This entry gives densities of states near the Fermi level for 9 crystals with the rutile structure. The values come from LAK calculations in VASP 6.6.1. Structures were relaxed with PBEsol before these calculations. The mean atomic mass is not a calculated result. It follows from the formula.

```
crystal,DOS within 0.2 eV of the Fermi level (states/eV per atom),mean atomic mass (u)
PdF2,0.80,48
IrO2,0.48,75
NbO2,0.45,42
RuO2,0.45,44
Ti2N,0.43,37
VO2,0.42,28
Hf2N,0.37,124
OsO2,0.34,74
MoO2,0.18,43
```

For density of states near the Fermi level, the top value is 0.80 states/eV per atom, for PdF2. The bottom value is 0.18 states/eV per atom, for MoO2. No clear trend connects mean atomic mass with density of states near the Fermi level for these crystals. Mean density of states near the Fermi level: 0.39 states/eV per atom for the 6 crystals that contain oxygen, 0.53 states/eV per atom for the rest.